The table below lists the minimum direct gap, electron affinity and ionisation energy of 9 films that contain nitrogen, calculated with HSE06 in the unnamed plane-wave code. The crystal structures used here had been relaxed beforehand with r2SCAN.

```
crystal         crystal structure    film  minimum direct gap (eV)  electron affinity (eV)  ionisation energy (eV)
AlN(110)              zinc blende   4.6 Å                    3.400                    3.03                   5.833
GaAlN2(11-20)                 R3m   6.3 Å                    3.360                    3.16                   6.387
Sc2GaN3(100)               Cmc2_1  16.1 Å                    1.861                    1.54                   3.399
YSc4N5(100)                  C2/m  18.8 Å                    1.194                    3.12                   4.279
GaIn5N6(10-10)               P31m   5.2 Å                    1.156                    4.35                   5.510
MgZn2N2(11-20)              P-3m1   8.3 Å                    1.092                    4.03                   5.119
MgGa2SiN4(100)              I-42m  11.4 Å                    1.072                    5.52                   6.595
ScInN2(11-20)                R-3m   8.2 Å                    0.914                    3.39                   4.308
MgMoN2(11-20)            P6_3/mmc   4.3 Å                    0.515                    3.65                   4.152
```

Sorting the table by electron affinity shows the minimum direct gap changing in the opposite direction in most cases, if not in all. Among the crystals that break the pattern are GaIn5N6(10-10) and ScInN2(11-20), where a larger electron affinity for GaIn5N6(10-10) (4.35 eV against 3.39 eV) goes with a larger minimum direct gap (1.156 eV against 0.914 eV). A mean minimum direct gap of 0.893 eV is found for the 3 crystals that contain magnesium, compared with 1.981 eV for all other entries.